Below are band gaps of 11 crystals that contain tellurium. None of the values is measured. They were computed in VASP 6.6.1 with G0W0@HSE06. Structure relaxation used a different method: PBEsol. The formula determines the mean atomic mass. No calculation was involved.

```
crystal              mean atomic mass (u)  band gap (eV)
Mg2ZnHgTe4 (Cm)                     103.1           2.23
AgBiTe2 (R3m)                       143.0           0.86
Cd4Te2SeS (Cm)                      102.0           1.59
Zn4Te2SeS (Cm)                       78.5           2.32
Mg3ZnTe4 (Cm)                        81.1           3.25
ZnCd3Te4 (Cm)                       114.1           2.03
MgZnCd2Te4 (Cm)                     103.1           2.44
LiIn3Sb2Te2 (P-4m2)                 106.3           1.15
ZnCd3Te4 (P-43m)                    114.1           2.03
Mg2ZnCdTe4 (Cm)                      92.1           2.91
Mg2ZnPbTe4 (Cm)                     103.9           1.85
```

No crystal here exceeds Mg3ZnTe4 in band gap, at 3.25 eV. None falls below AgBiTe2, at 0.86 eV. The trend is negative. A higher mean atomic mass usually comes with a smaller band gap. The trend fails for ZnCd3Te4 (Cm) and Cd4Te2SeS. By mean atomic mass, ZnCd3Te4 (Cm) is ahead: 114.1 u against 102.0 u. By band gap, the result is larger for ZnCd3Te4 (Cm): 2.03 eV against 1.59 eV. Another departure involves Mg2ZnCdTe4 and Zn4Te2SeS. With 92.1 u, Mg2ZnCdTe4 exceeds the 78.5 u of Zn4Te2SeS in mean atomic mass. The band gap of Mg2ZnCdTe4 still does not follow. At 2.91 eV, it is larger than the 2.32 eV of Zn4Te2SeS. Mean band gap: 2.38 eV for the 8 crystals that contain zinc, 1.20 eV for all others.